Here are 14 crystals that contain sulfur. The columns show density and minimum optical phonon frequency. These are calculated values. The method is PET-OMAD-S, and the program is UPET.

| crystal | structure | density (g/cm³) | min. optical phonon at Γ (cm⁻¹) |
|---|---|---|---|
| Pb5SeS4 | I4/mmm | 7.85 | 22.2 |
| BaNiS3 | P6_3/mmc | 4.77 | 37.7 |
| CdSnPbS3 | I4mm | 6.36 | -27.8 |
| SrCa3S | Pm-3m | 2.22 | 87.8 |
| GeSb2Te2S2 | Imm2 | 5.53 | -107.7 |
| Ba3La2S6 | I4/mmm | 4.12 | -69.1 |
| SrCaW2S6 | P4/mmm | 5.53 | -109.5 |
| CoSbS3 | P4mm | 4.97 | -44.4 |
| ScRh6C2S2 | Pm | 8.65 | 18.9 |
| AlGaAu2S4 | I-4 | 6.22 | -39.0 |
| ZnSnPb3S5 | I4mm | 6.71 | -140.9 |
| Li2TlCuS2 | P-6m2 | 5.33 | -147.9 |
| Hf4SeS7 | R3m | 6.29 | 48.2 |
| TaNb2VS10 | Cm | 3.81 | -101.3 |

Sort the crystals by density. The minimum optical phonon frequency then shows no clear order. SrCa3S has the highest minimum optical phonon frequency in the table, at 87.8 cm⁻¹. Li2TlCuS2 has the lowest, at -147.9 cm⁻¹. This table has a convention worth knowing. Imaginary frequencies appear as negative values. When one shows up, the structure is not stable in this form. Keep one limit in mind. The calculations do not show which crystals can be made. Some exist only in theory.